The surface energy and mean nearest-neighbour distance shown below were not measured but calculated, with PET-MAD-S 1.6 in UPET 0.3.1, for 9 films with (010) faces.

| crystal | crystal structure | film | surface energy (J/m²) | mean nearest-neighbour distance (Å) |
|---|---|---|---|---|
| Ge2Sb2Te5(010) | Cm | 9.2 Å | 0.2 | 2.79 |
| BaAg2SnSe4(010) | I222 | 3.9 Å | 0.3 | 2.61 |
| SrAgBiSe3(010) | P2_1/m | 4.2 Å | 0.4 | 2.70 |
| Ga(010) | Cmce | 3.8 Å | 0.7 | 2.57 |
| CuAuSn2(010) | Imm2 | 15.7 Å | 1.0 | 2.63 |
| TiSi(010) | Cmmm | 10.5 Å | 1.3 | 2.61 |
| PtIrGe2(010) | Pmn2_1 | 11.0 Å | 1.9 | 2.47 |
| HfTiN2(010) | C2/m | 7.7 Å | 3.0 | 2.08 |
| Hf5NbC6(010) | C2/m | 4.9 Å | 3.9 | 2.24 |

The mean nearest-neighbour distance and the surface energy generally move in opposite directions here: where the mean nearest-neighbour distance is larger, the surface energy is usually lower. Not every pair follows the trend, however. CuAuSn2(010) has a larger mean nearest-neighbour distance than BaAg2SnSe4(010), with 2.63 Å compared with 2.61 Å, but its surface energy of 1.0 J/m² is higher than the 0.3 J/m² of BaAg2SnSe4(010). If we sort the table by surface energy, Hf5NbC6(010) comes out on top with 3.9 J/m², and Ge2Sb2Te5(010) sits at the bottom with 0.2 J/m².